Below are the outward shift of the neighbours, maximum atomic spin moment and maximum shift of a host atom of 13 point defects in crystals that contain nitrogen. All values come from PBE calculations run in the unnamed plane-wave code.

```
crystal    crystal structure                                                                  defect  mean outward shift of neighbours (Å)  max. spin moment of an atom (μB)  max. shift of a host atom (Å)
ScIn2N3               Cmc2_1                                            Sc vacancy, cell of 23 atoms                                  0.30                              0.54                            0.3
InN                 wurtzite                                            In vacancy, cell of 35 atoms                                  0.25                              0.56                            0.3
ScAlN2                Pmn2_1                                            Sc vacancy, cell of 31 atoms                                  0.17                              0.52                            0.3
Zn2GeSnN4                 Pc                              Zn vacancy (site 2 of 2), cell of 31 atoms                                  0.16                              0.29                            0.2
AlGaInN3                  Cm                              In vacancy (site 1 of 2), cell of 23 atoms                                  0.10                              0.56                            0.2
Ti2N2O                Cmc2_1                                             N vacancy, cell of 29 atoms                                 -0.02                              0.12                            0.2
BN                  wurtzite                                             B vacancy, cell of 47 atoms                                  0.14                              0.35                            0.1
Y3InN4                  R-3m  In vacancy, +1.2% biaxial strain in the (0001) plane, cell of 31 atoms                                  0.13                              0.12                            0.1
ScN                rock salt                                            Sc vacancy, cell of 31 atoms                                  0.13                              0.10                            0.1
Si2GeN4                I-42d                                             N vacancy, cell of 27 atoms                                 -0.06                              0.09                            0.1
Ge3N4                 P6_3/m                               N vacancy (site 1 of 2), cell of 41 atoms                                 -0.09                              0.04                            0.1
Ta3Nb2VN6                 P3                N vacancy (next to 1 Nb, 3 Ta and 1 V), cell of 35 atoms                                 -0.01                              0.51                            0.1
AlN                        –                                      N vacancy, sheet, cell of 31 atoms                                 -0.05                              0.02                            0.1
```

There is a tendency for a larger maximum atomic spin moment to come with a larger outward shift of the neighbours, with some exceptions. The trend does not hold for the In vacancy in AlGaInN3 and the Zn vacancy in Zn2GeSnN4. The maximum atomic spin moment is 0.56 μB for the In vacancy in AlGaInN3 and 0.29 μB for the Zn vacancy in Zn2GeSnN4, while the outward shift of the neighbours is 0.10 Å for the In vacancy in AlGaInN3, which is smaller than the 0.16 Å of the Zn vacancy in Zn2GeSnN4.